The following values of the density of states at the Fermi level, density of states near the Fermi level and volume per atom refer to 10 crystals that contain boron and were obtained from PBE calculations performed with Quantum ESPRESSO. It is generally the case that PBE slightly overestimates volumes and therefore slightly underestimates densities.

| crystal | DOS at the Fermi level (states/eV per atom) | DOS within 0.2 eV of the Fermi level (states/eV per atom) | volume per atom (Å³) |
|---|---|---|---|
| YB6 (Pm-3m) | 0.1 | 0.12 | 9.805 |
| AlB2 (P6/mmm) | 0.1 | 0.12 | 8.570 |
| LaB6 (Pm-3m) | 0.1 | 0.14 | 10.230 |
| TiB2 (P6/mmm) | 0.1 | 0.13 | 8.550 |
| B2SbN (P3m1) | 0.2 | 0.24 | 12.186 |
| MgB2 (P6/mmm) | 0.2 | 0.23 | 9.604 |
| Ni6Si2B (P-62m) | 0.4 | 0.45 | 10.332 |
| InBSbAs (Pmm2) | 0.5 | 0.48 | 23.554 |
| Ti6Si2B (P-62m) | 0.6 | 0.66 | 14.696 |
| Ta6Si2B (P-62m) | 1.0 | 1.00 | 15.534 |

Of the crystals listed, 3 contain silicon. Their density of states at the Fermi level averages 0.7 states/eV per atom, while the remaining crystals average 0.2 states/eV per atom. The density of states at the Fermi level and the density of states near the Fermi level tend to increase together: where the density of states at the Fermi level is higher, the density of states near the Fermi level is mostly higher too.